## Net spin moment per atom and band gap on the k-point mesh of crystals that contain nickel

The table below lists the net spin moment per atom and band gap on the k-point mesh of 8 crystals that contain nickel, calculated with r2SCAN in VASP 6.6.1. The crystal structures had been relaxed with PBE+U beforehand. A gap below 0.1 eV counts as zero. Unlike the other columns, the mean atomic mass came directly from the composition.

```
crystal	net moment per atom (μB)	mean atomic mass (u)	gap on the k-point mesh (eV)
Na2Zn2Ni4O7 (P4_2nm)	0.000	34.90	1.1
Ni2SeO4 (P4_122)	0.000	37.19	0.2
NiTeO3 (Pnma)	0.000	46.86	2.2
Zn4Co3NiO8 (Cm)	0.062	39.06	0.1
Zn3FeNi3O8 (R-3m)	0.133	37.07	0.0
Li2TaNi3O8 (R-3m)	0.214	35.64	0.0
Cr2NiCu3O6 (C2/m)	0.583	37.44	0.0
SrMn4Ni3O12 (Im-3)	0.900	33.77	0.0
```

A larger net spin moment per atom mostly went together with a smaller band gap on the k-point mesh.